## Shear modulus, transverse speed of sound, mean nearest-neighbour distance and Poisson's ratio across crystals that contain lead

PBE calculations in the unnamed code gave the shear modulus, transverse speed of sound, mean nearest-neighbour distance and Poisson's ratio listed here for 7 crystals that contain lead.

| crystal | structure | shear modulus (GPa) | transverse speed of sound (km/s) | mean nearest-neighbour distance (Å) | Poisson's ratio |
|---|---|---|---|---|---|
| NiPtRh2Pb8 | P422 | 25.0 | 1.41 | 2.9269 | 0.3501 |
| CdPbSe2 | R-3m | 21.3 | 1.69 | 2.9599 | 0.3237 |
| CaSn2PbO6 | P4/mmm | 80.4 | 3.38 | 2.2062 | 0.2688 |
| CaZr2PbO6 | Cmmm | 81.9 | 3.62 | 2.1993 | 0.2674 |
| SrSn2PbO6 | P4/mmm | 83.8 | 3.34 | 2.2243 | 0.2566 |
| Ba2TiPbO6 | Fm-3m | 77.6 | 3.29 | 2.1972 | 0.2520 |
| Li7Pb2 | Cmmm | 20.1 | 2.10 | 2.8005 | 0.1738 |

A higher transverse speed of sound tends to go with a smaller mean nearest-neighbour distance. CaSn2PbO6 goes against this: its transverse speed of sound is higher than that of Ba2TiPbO6 (3.38 km/s against 3.29 km/s), yet its mean nearest-neighbour distance is larger (2.2062 Å against 2.1972 Å). The mean nearest-neighbour distance ranges from 2.1972 Å for Ba2TiPbO6 to 2.9599 Å for CdPbSe2.